**Calculated effective electron mass, minimum direct gap and effective hole mass of crystals that contain indium**

The table lists the effective electron mass, minimum direct gap and effective hole mass of 9 crystals that contain indium, calculated with PBEsol in SIESTA. The mean atomic mass is not a result of the calculations but follows from the formula.

| crystal | structure | mean atomic mass (u) | electron mass (mₑ) | minimum direct gap (eV) | hole mass (mₑ) |
|---|---|---|---|---|---|
| Al7InN8 | Cm | 25.98 | 0.334 | 2.79 | 0.916 |
| Al6InN7 | R-3m | 26.77 | 0.684 | 3.41 | 0.772 |
| Sc4InN5 | Immm | 36.47 | 0.288 | 0.72 | 0.446 |
| AlIn3O6 | R3 | 46.74 | 0.199 | 1.79 | 2.632 |
| Al2InAsP2 | P3m1 | 50.94 | 0.336 | 1.26 | 0.237 |
| Ga4InP5 | R3m | 54.86 | 0.192 | 1.16 | 0.251 |
| YInN2 | R-3m | 57.94 | 0.171 | 1.78 | 0.595 |
| AlIn4P5 | Cm | 64.11 | 0.092 | 1.16 | 0.188 |
| AlInCu2Se4 | I-4 | 73.10 | 0.060 | 0.41 | 0.177 |

The minimum direct gap ranges from 0.41 eV for AlInCu2Se4 to 3.41 eV for Al6InN7. Most crystals with a larger effective hole mass also show a larger minimum direct gap. The tendency does not hold for Sc4InN5 and Al2InAsP2. Although Sc4InN5 has a larger effective hole mass, 0.446 mₑ against 0.237 mₑ, its minimum direct gap of 0.72 eV is smaller than the 1.26 eV of Al2InAsP2. AlIn3O6 and Al6InN7 also depart from the tendency. Although AlIn3O6 has the larger effective hole mass of the two (2.632 mₑ against 0.772 mₑ), its minimum direct gap of 1.79 eV is smaller than the 3.41 eV found for Al6InN7. For the 4 crystals that contain nitrogen, the mean minimum direct gap is 2.17 eV, against 1.16 eV for the rest.